The minimum optical phonon frequency, effective electron mass, maximum zone-centre phonon frequency without LO shift and band gap of 6 crystals of space group R-3m that contain oxygen were computed in Quantum ESPRESSO 7.5 at the LDA level and are listed here.

| crystal | min. optical phonon at Γ (cm⁻¹) | electron mass (mₑ) | max. phonon at Γ, no LO shift (cm⁻¹) | band gap (eV) |
|---|---|---|---|---|
| AlAgO2 | -74 | 0.318 | 622.0 | 1.0 |
| MgHgO2 | 138 | 0.375 | 691.0 | 1.8 |
| KLaO2 | 95 | 0.766 | 422.9 | 3.6 |
| Na2CdSe2O6 | -140 | 0.649 | 831.2 | 3.8 |
| Sr3P2O8 | 56 | 0.457 | 1069.9 | 5.8 |
| LiAlO2 | 264 | 0.561 | 728.1 | 6.8 |

Where the band gap is larger, the maximum zone-centre phonon frequency without LO shift is usually higher too. KLaO2 and AlAgO2 run against this tendency: KLaO2 has the larger band gap (3.6 eV against 1.0 eV), yet its maximum zone-centre phonon frequency without LO shift is lower, 422.9 cm⁻¹ against 622.0 cm⁻¹. Negative entries among the phonon frequencies correspond to imaginary modes. A structure with an imaginary frequency is not stable in its present form.